The table lists the band gaps of 11 crystals of space group R3m, calculated with PBEsol in Quantum ESPRESSO. Before these calculations, the crystal structures were relaxed with PBE. The mean atomic mass column is taken from the formulas rather than computed.

```
crystal,band gap (eV),mean atomic mass (u)
In5Sb4P,0.000,109.2
CdHgAsCl,0.000,105.8
SrTa3C6,0.000,70.3
Zn2SeS,1.221,60.4
Mg3Cd5SeS7,1.212,58.6
Mo4SeS7,0.000,57.3
AlBiO3,2.431,56.8
SiSnC2,0.890,42.7
ZrSiC2,0.966,35.8
Si2GeC,0.000,35.2
Al2CS,0.816,24.5
```

With almost equal mean atomic masses, 57.3 u for Mo4SeS7 and 56.8 u for AlBiO3, the two still differ clearly in band gap: 0.000 eV against 2.431 eV. For these crystals, knowing the mean atomic mass says little about the band gap.